The table lists 13 crystals that contain zinc with their mean nearest-neighbour distance, bulk modulus, shear modulus and formation energy, calculated with PET-MAD-S 1.6 in UPET.

```
crystal	structure	mean nearest-neighbour distance (Å)	bulk modulus (GPa)	shear modulus (GPa)	formation energy (eV/atom)
Zn3HgTe2S2	P3m1	2.470	54.1	23	-0.57
Zn2Cd4PdPt	Pmm2	2.779	95.4	22	-0.22
Ca4Li2ZnCd	R-3m	3.264	25.7	16	-0.18
Zn3CdTe2Se2	Fmm2	2.547	49.4	23	-0.69
Rb4SrMgZn2F12	I4/mmm	2.199	64.6	33	-3.23
ZrZn3	Cu3Au type	2.851	103.5	55	-0.32
Zn3Cd2SeS4	R3m	2.407	64.3	23	-0.89
MgZn2C3N6	C2/m	1.462	111.6	40	-0.38
ZrTi2Zn2Sn2	Fmmm	2.726	103.6	61	-0.37
Zn5Te4S	R3m	2.550	50.8	26	-0.63
Mg3Zn3Cd4Hg2S12	P31m	2.435	61.1	19	-0.97
Li2ZnGeTe2Se2	P1	2.491	32.5	15	-0.78
MgZn4Cd3Se3S5	Cm	2.415	60.7	22	-0.96
```

Of all entries, the mean nearest-neighbour distance is largest for Ca4Li2ZnCd, at 3.264 Å, and smallest for MgZn2C3N6, at 1.462 Å. Crystals with a larger mean nearest-neighbour distance mostly have a higher formation energy as well.

Mg3Zn3Cd4Hg2S12 and MgZn2C3N6 run against this. Mg3Zn3Cd4Hg2S12 has the larger mean nearest-neighbour distance (2.435 Å against 1.462 Å), but its formation energy, -0.97 eV/atom, is lower than the -0.38 eV/atom of MgZn2C3N6. A further exception is found for Zn3CdTe2Se2 and Zn3HgTe2S2: Zn3CdTe2Se2 has the larger mean nearest-neighbour distance (2.547 Å against 2.470 Å), yet its formation energy is lower than that of Zn3HgTe2S2 (-0.69 eV/atom against -0.57 eV/atom).